This memo covers 6 films that contain platinum. For each one the table gives mean nearest-neighbour distance and surface energy, as calculated with r2SCAN+SOC in the unnamed plane-wave code.

| crystal | crystal structure | film | mean nearest-neighbour distance (Å) | surface energy (J/m²) |
|---|---|---|---|---|
| PdPtSi2(010) | Pmc2_1 | 18.0 Å | 2.40 | 2.1 |
| Pt3Ru2(10-11) | R-3m | 9.4 Å | 2.63 | 2.4 |
| Mg2Pt(101) | I4/mcm | 10.5 Å | 2.64 | 1.2 |
| Mg2PtSn(11-20) | P6_3/mmc | 11.5 Å | 2.68 | 0.9 |
| Mg2TaPt3(101) | P4/mmm | 11.1 Å | 2.69 | 1.9 |
| AgPtBi2(10-10) | P-3m1 | 11.5 Å | 2.81 | 0.6 |

Sorting by mean nearest-neighbour distance mostly sorts by surface energy in reverse: crystals with a larger mean nearest-neighbour distance generally show a lower surface energy. The trend breaks for Pt3Ru2(10-11) and PdPtSi2(010). With 2.63 Å against 2.40 Å, the mean nearest-neighbour distance of Pt3Ru2(10-11) is larger, while its surface energy of 2.4 J/m² is higher than the 2.1 J/m² of PdPtSi2(010). AgPtBi2(10-10) comes out on top for mean nearest-neighbour distance with 2.81 Å, while PdPtSi2(010) sits at the bottom with 2.40 Å.